## Crystals that contain oxygen compared by band gap, minimum optical phonon frequency, density and maximum zone-centre phonon frequency without LO shift

The table lists the band gap, minimum optical phonon frequency, density and maximum zone-centre phonon frequency without LO shift of 8 crystals that contain oxygen, calculated with RPBE in SIESTA 5.4.2.

```
crystal    structure  band gap (eV)  min. optical phonon at Γ (cm⁻¹)  density (g/cm³)  max. phonon at Γ, no LO shift (cm⁻¹)
Ag2O           Pn-3m            0.0                               56              6.6                                490.19
TaVO4         P2_1/c            0.0                              -39              7.1                                798.65
Ba2SnPbO6      Fm-3m            0.0                             -170              7.0                                628.78
SnO2        P4_2/nmc            0.4                               66              6.7                                656.75
Li2PdO2         Immm            1.0                              215              4.5                                584.37
MgZnO2          P3m1            1.9                              134              4.0                                509.78
Si3GeO8         Cmmm            3.1                              180              4.5                                868.87
ScAlO3           R3c            4.6                              220              3.9                                672.93
```

The density ranges from 3.9 g/cm³ for ScAlO3 to 7.1 g/cm³ for TaVO4. Density and band gap mostly move in opposite directions here. One exception: SnO2 has a higher density than Ag2O (6.7 g/cm³ against 6.6 g/cm³), while its band gap is larger (0.4 eV against 0.0 eV).

If a phonon frequency in the table is negative, it is imaginary, and the structure is then not stable in its current form.